Results for crystals of space group P4mm that contain ruthenium: density and elastic constant C44

The following table gives the density and elastic constant C44 for 21 crystals of space group P4mm that contain ruthenium. The values are results of PET-OMat-S calculations run in UPET. Not all of these crystals need exist in practice. Calculations of this kind cannot show whether they can be made, and some exist only on paper.

| crystal | density (g/cm³) | C44 (GPa) |
|---|---|---|
| Ni3Pt2Ru3 | 13.686 | 151.2 |
| AlRhRuW | 12.073 | 147.1 |
| AlRhRuMo | 9.583 | 143.6 |
| Al2Ni2PtRu | 10.008 | 128.6 |
| AlGaCo2Cu2Ru2 | 9.022 | 123.1 |
| Al4CoRh2Ru | 7.521 | 112.1 |
| RuMoSi3Ge | 7.035 | 100.9 |
| TiCoRuW | 11.602 | 100.2 |
| Al3NiCuRu | 6.482 | 100.1 |
| TiNiIrRu | 12.015 | 98.1 |
| NbCr2RuC2 | 7.875 | 92.7 |
| Ti3Al3RhRu5 | 8.154 | 89.2 |
| CuAgIrRu | 13.249 | 86.0 |
| TaAlCoRu | 10.850 | 85.9 |
| Ti2Al3AgRu4 | 7.831 | 79.4 |
| TiTaCoRu | 11.015 | 78.4 |
| NbCuRhRu | 10.255 | 76.4 |
| Ti2Al2Ni2CuRu | 6.638 | 71.9 |
| CoNi2RuSi8 | 5.092 | 64.9 |
| NbRu2Mo | 10.293 | 64.6 |
| Cd3CoAgRu3 | 10.153 | 46.7 |

Among the entries, Ni3Pt2Ru3 has the highest density, at 13.686 g/cm³, and CoNi2RuSi8 has the lowest density, at 5.092 g/cm³. The elastic constant C44 and the density do not appear to be related in any systematic way for these crystals. Although the elastic constant C44 of TiCoRuW (100.2 GPa) is close to that of Al3NiCuRu (100.1 GPa), the two differ clearly in density, with 11.602 g/cm³ against 6.482 g/cm³.